Computed density of states near the Fermi level and substitution energy of point defects in crystals that contain carbon

Each row is one of 13 point defects in crystals that contain carbon. The columns hold the density of states near the Fermi level and substitution energy. We calculated them in the unnamed plane-wave code with PBEsol.

| crystal | crystal structure | defect | DOS within 0.4 eV of the Fermi level (states/eV per atom) | substitution energy (eV) |
|---|---|---|---|---|
| GeSn2C | Pmn2_1 | B-doped, cell of 32 atoms | 0.09 | −1.23 |
| Si6GeC3 | Cm | Ga-doped, cell of 30 atoms | 0.16 | 0.64 |
| Si4GeC2 | R3m | Sn-doped, cell of 42 atoms | 0.24 | 1.43 |
| WMo3C4 | Imm2 | Nb-doped, cell of 32 atoms | 0.24 | 0.03 |
| Zr2NbC2N | P-3m1 | Mo-doped, cell of 24 atoms | 0.27 | 1.26 |
| Hf3Ti3C2N4 | Cm | Pb-doped, cell of 36 atoms | 0.28 | 7.65 |
| HfTa4C5 | C2/m | N-doped, cell of 30 atoms | 0.29 | −0.94 |
| ZrTa5C6 | P-3m1 | B-doped, cell of 48 atoms | 0.29 | 0.08 |
| Ti3Ta3Al2C4 | P-3m1 | Mo-doped, cell of 48 atoms | 0.30 | 1.08 |
| MoSi3C4 | P3m1 | Sb-doped, cell of 32 atoms | 0.33 | 3.23 |
| WSiC2 | R3m | Al-doped, cell of 28 atoms | 0.38 | 0.17 |
| TaW2C | R-3m | Al-doped, cell of 28 atoms | 0.51 | −0.47 |
| Ti10Ga6C | P-31m | Zn-doped, cell of 51 atoms | 0.95 | 1.04 |

There is no clear link between the substitution energy and the density of states near the Fermi level here. The highest substitution energy belongs to Pb-doped Hf3Ti3C2N4 (7.65 eV). The lowest substitution energy belongs to B-doped GeSn2C (−1.23 eV). The 3 crystals that contain titanium have a mean substitution energy of 3.26 eV. For the others the mean is 0.42 eV. All defects here are neutral, and their energies refer to atoms exchanged with the pure elements.